Results for point defects in crystals that contain arsenic: maximum shift of a host atom, maximum atomic spin moment and outward shift of the neighbours

The maximum shift of a host atom, maximum atomic spin moment and outward shift of the neighbours of 8 point defects in crystals that contain arsenic are listed below. They were computed with GPAW 26.7.0, using PBEsol.

```json
[
  {"crystal": "B2SbAs", "crystal structure": "P-4m2", "defect": "As vacancy, cell of 31 atoms", "max. shift of a host atom (Å)": 0.22, "max. spin moment of an atom (μB)": 0.04, "mean outward shift of neighbours (Å)": 0.213},
  {"crystal": "AlGaInAs3", "crystal structure": "Cm", "defect": "In-on-As antisite (site 3 of 6), cell of 24 atoms", "max. shift of a host atom (Å)": 0.22, "max. spin moment of an atom (μB)": 0.00, "mean outward shift of neighbours (Å)": 0.105},
  {"crystal": "B12AsP", "crystal structure": "R3m", "defect": "B vacancy (site 3 of 4), cell of 55 atoms", "max. shift of a host atom (Å)": 0.26, "max. spin moment of an atom (μB)": 0.06, "mean outward shift of neighbours (Å)": 0.026},
  {"crystal": "Ca2AsCl", "crystal structure": "P3m1", "defect": "Ca vacancy (4-fold site), +1.5% biaxial strain in the (0001) plane, cell of 35 atoms", "max. shift of a host atom (Å)": 0.13, "max. spin moment of an atom (μB)": 0.18, "mean outward shift of neighbours (Å)": -0.001},
  {"crystal": "MgSiAs2O8", "crystal structure": "Amm2", "defect": "As vacancy (site 1 of 2), cell of 23 atoms", "max. shift of a host atom (Å)": 0.71, "max. spin moment of an atom (μB)": 0.60, "mean outward shift of neighbours (Å)": -0.135},
  {"crystal": "As2Se3", "crystal structure": "–", "defect": "As vacancy, sheet, cell of 29 atoms", "max. shift of a host atom (Å)": 0.92, "max. spin moment of an atom (μB)": 0.22, "mean outward shift of neighbours (Å)": -0.234},
  {"crystal": "Al3Ga4As7", "crystal structure": "R3m", "defect": "Al vacancy (site 1 of 3), cell of 41 atoms", "max. shift of a host atom (Å)": 0.33, "max. spin moment of an atom (μB)": 0.11, "mean outward shift of neighbours (Å)": -0.251},
  {"crystal": "BAs", "crystal structure": "–", "defect": "As vacancy, sheet, cell of 31 atoms", "max. shift of a host atom (Å)": 0.70, "max. spin moment of an atom (μB)": 0.16, "mean outward shift of neighbours (Å)": -0.343}
]
```

At the top of the range in outward shift of the neighbours stands the As vacancy in B2SbAs, with 0.213 Å. At the bottom stands the As vacancy in BAs, with -0.343 Å. In most cases, a larger outward shift of the neighbours goes with a smaller maximum shift of a host atom. The As vacancy in MgSiAs2O8 and the Al vacancy in Al3Ga4As7 go against this tendency. The outward shift of the neighbours of the As vacancy in MgSiAs2O8 is larger, -0.135 Å against -0.251 Å. Yet its maximum shift of a host atom is larger, 0.71 Å against 0.33 Å.